Calculated mean nearest-neighbour distance, surface energy and work function of films that contain germanium

For each of 7 films that contain germanium, the table gives mean nearest-neighbour distance, surface energy and work function. Values are results of PBE calculations carried out with GPAW 26.7.0.

```
crystal,crystal structure,film,mean nearest-neighbour distance (Å),surface energy (J/m²),work function (eV)
SrGe2(11-20),CdI2 type,8.4 Å,2.8009,0.594,3.5
MgMnGe(100),P4/nmm,3.9 Å,2.5413,1.232,4.0
W2SiGe3(010),Amm2,7.0 Å,2.5702,1.746,4.4
Rh2SiGe(100),Pmn2_1,9.6 Å,2.4112,1.488,4.6
PdRuGe2(010),Pmn2_1,11.6 Å,2.5061,1.874,4.7
MoSiGe(100),I4mm,4.9 Å,2.5019,2.097,4.8
Cu2GeSe3(010),Imm2,17.8 Å,2.3948,0.229,4.8
```

Of the crystals listed, SrGe2(11-20) has the largest mean nearest-neighbour distance, at 2.8009 Å, and Cu2GeSe3(010) the smallest, at 2.3948 Å. A larger work function mostly goes with a smaller mean nearest-neighbour distance in this set. A counterexample is W2SiGe3(010) against MgMnGe(100): its work function is larger (4.4 eV against 4.0 eV), but its mean nearest-neighbour distance of 2.5702 Å is larger than the 2.5413 Å of MgMnGe(100).